The table below lists the Young's modulus, Debye temperature, volume per atom and Poisson's ratio of 11 crystals of space group P4/mmm, as calculated with PBEsol in Quantum ESPRESSO. Calculations such as these do not indicate whether all of the crystals can be made. Certain of them exist solely on paper.

```json
[
  {"crystal": "Cd3SnSe4", "Young's modulus (GPa)": 76, "elastic Debye temperature (K)": 240, "volume per atom (Å³)": 23.2, "Poisson's ratio": 0.3090},
  {"crystal": "ZrInN2", "Young's modulus (GPa)": 216, "elastic Debye temperature (K)": 465, "volume per atom (Å³)": 12.4, "Poisson's ratio": 0.3206},
  {"crystal": "Na2ClF", "Young's modulus (GPa)": 48, "elastic Debye temperature (K)": 363, "volume per atom (Å³)": 17.9, "Poisson's ratio": 0.2473},
  {"crystal": "Sr2SbF", "Young's modulus (GPa)": 70, "elastic Debye temperature (K)": 269, "volume per atom (Å³)": 28.5, "Poisson's ratio": 0.2186},
  {"crystal": "TaCo2Ir", "Young's modulus (GPa)": 425, "elastic Debye temperature (K)": 459, "volume per atom (Å³)": 12.7, "Poisson's ratio": 0.2639},
  {"crystal": "SrHfAl2O6", "Young's modulus (GPa)": 346, "elastic Debye temperature (K)": 691, "volume per atom (Å³)": 9.9, "Poisson's ratio": 0.2230},
  {"crystal": "PtRu", "Young's modulus (GPa)": 434, "elastic Debye temperature (K)": 429, "volume per atom (Å³)": 14.1, "Poisson's ratio": 0.2747},
  {"crystal": "Ca2MgAsN", "Young's modulus (GPa)": 141, "elastic Debye temperature (K)": 517, "volume per atom (Å³)": 18.8, "Poisson's ratio": 0.1744},
  {"crystal": "TiNbAsC", "Young's modulus (GPa)": 275, "elastic Debye temperature (K)": 550, "volume per atom (Å³)": 13.9, "Poisson's ratio": 0.2647},
  {"crystal": "TiNbH4", "Young's modulus (GPa)": 154, "elastic Debye temperature (K)": 556, "volume per atom (Å³)": 7.3, "Poisson's ratio": 0.3497},
  {"crystal": "KNaH2", "Young's modulus (GPa)": 34, "elastic Debye temperature (K)": 387, "volume per atom (Å³)": 18.1, "Poisson's ratio": 0.1980}
]
```

The table shows a broad inverse tendency: where the Debye temperature is higher, the volume per atom is usually smaller. Ca2MgAsN departs from this trend. Its Debye temperature is higher than that of PtRu (517 K against 429 K), yet its volume per atom is larger (18.8 Å³ against 14.1 Å³). Within this set, the largest volume per atom belongs to Sr2SbF (28.5 Å³), while the smallest volume per atom is found for TiNbH4 (7.3 Å³).